# Maximum atomic spin moment, formation energy and volume per atom in a set of crystals that contain nickel

We calculated the maximum atomic spin moment, formation energy and volume per atom of 10 crystals that contain nickel with PBE, using VASP. The table shows the results.

| crystal | max. spin moment of an atom (μB) | formation energy (eV/atom) | volume per atom (Å³) |
|---|---|---|---|
| Ni4PdPt (R-3m) | 0.49 | 0.306 | 13.4 |
| Ni2Pt (CdI2 type) | 0.74 | -0.005 | 12.8 |
| FeNi5 (P-3m1) | 2.52 | -0.006 | 11.0 |
| Ca5NiCu4 (P2_1/m) | 0.01 | -0.153 | 23.6 |
| La4MgNi (F-43m) | 0.00 | -0.172 | 30.4 |
| LaCd4Ni2 (P4_2/mnm) | 0.00 | -0.183 | 20.4 |
| HfNiAu3 (Pnma) | 0.00 | -0.376 | 16.8 |
| CaNi4Si (P6/mmm) | 0.00 | -0.377 | 13.9 |
| Sr3Ga4Ni4 (I-43m) | 0.00 | -0.408 | 19.9 |
| CaNi2O4 (I4_1/a) | 0.71 | -1.388 | 11.7 |

The volume per atom and the maximum atomic spin moment tend to move in opposite directions: a larger volume per atom usually goes with a smaller maximum atomic spin moment. Compared with HfNiAu3, Ca5NiCu4 has a larger volume per atom (23.6 Å³ against 16.8 Å³) but a larger maximum atomic spin moment (0.01 μB against 0.00 μB), which runs against the trend. La4MgNi has the largest volume per atom in the table, 30.4 Å³, and FeNi5 has the smallest, 11.0 Å³.

The densities from PBE are usually slightly too low, because the volumes it gives are slightly larger than measured.